# Minimum direct gaps for crystals of space group Fm-3m

The table below gives calculated minimum direct gaps for 11 crystals of space group Fm-3m, obtained with HSE06 as implemented in Quantum ESPRESSO. Geometry relaxation was done separately with PBEsol, and the resulting structures were used as they stood. The column giving mean atomic mass is obtained from each formula and is not an outcome of the calculations.

```
crystal     minimum direct gap (eV)  mean atomic mass (u)
Ba2ScNbO6                       4.2                  50.9
Cs2NiF6                         4.2                  48.7
Cs2HfCl6                        5.2                  73.0
Rb2TiCl6                        3.5                  47.9
Cs2PdF6                         4.5                  54.0
Cs2PtF6                         4.9                  63.9
Cs2LiLaCl6                      6.3                  62.4
Rb2HfCl6                        5.1                  62.5
Ba2ZnWO6                        4.1                  62.0
KLaTi2O6                        3.3                  37.0
Rb2PdCl6                        2.3                  54.5
```

Crystals with a larger minimum direct gap generally also have a higher mean atomic mass, although the pattern is not without exceptions. One counter-example is Cs2NiF6, whose minimum direct gap of 4.2 eV is larger than the 2.3 eV of Rb2PdCl6. Even so, its mean atomic mass is lower, at 48.7 u compared with 54.5 u.

A further case is Cs2PdF6, whose minimum direct gap (4.5 eV) is larger than that of Ba2ZnWO6 (4.1 eV) but whose mean atomic mass (54.0 u) is lower than that of Ba2ZnWO6 (62.0 u). Averaged over the 5 entries that contain caesium, the minimum direct gap is 5.0 eV, compared with 3.8 eV for the rest.